### Work function, maximum atomic spin moment and surface energy of films with (100) faces

Below are work function, maximum atomic spin moment and surface energy of 16 films with (100) faces. All values were calculated with PBEsol in Quantum ESPRESSO 7.5.

```
crystal         crystal structure    film  work function (eV)  max. spin moment of an atom (μB)  surface energy (J/m²)
MgFeF4(100)                  Cmmm  13.4 Å               5.316                               3.4                  0.523
CoNi2(100)                   C2/m  12.0 Å               5.227                               1.9                  2.513
Co2PtIr(100)                I-4m2   3.7 Å               5.201                               2.0                  2.671
MnP(100)                     Pnma   5.1 Å               4.945                               2.1                  2.830
FeCo2WP2(100)              Pmn2_1   5.4 Å               4.872                               1.4                  2.567
CoNi6(100)                   C2/m   9.9 Å               4.817                               1.8                  2.660
Mn2CoNiP2(100)             Pmn2_1   5.1 Å               4.661                               3.1                  2.282
Mn2AlB2(100)                 Cmmm  10.1 Å               4.633                               2.4                  3.533
MnCoAs(100)                P4/nmm   9.0 Å               4.565                               3.3                  1.828
MnAlGe(100)                P4/nmm   3.9 Å               4.531                               2.9                  1.618
FeCoNi(100)                  I4mm   6.1 Å               4.478                               2.8                  2.776
VRh2Sn(100)                I4/mmm   6.0 Å               4.468                               1.9                  2.133
NbVO4(100)                   Imm2   7.9 Å               4.102                               1.3                  0.573
CaCoNiAs2(100)              I-4m2   6.0 Å               4.031                               0.0                  1.190
SrFePdGe2(100)              I-4m2   6.4 Å               3.778                               2.0                  1.233
BaNbMnAs2(100)              I-4m2   8.0 Å               3.732                               3.0                  1.229
```

Of all crystals here, MgFeF4(100) has the largest maximum atomic spin moment and CaCoNiAs2(100) the smallest. In this table the work function and the maximum atomic spin moment show no clear relation. Split by whether they contain manganese, the crystals give mean maximum atomic spin moment values of 2.8 μB (6 crystals) and 1.8 μB (the rest).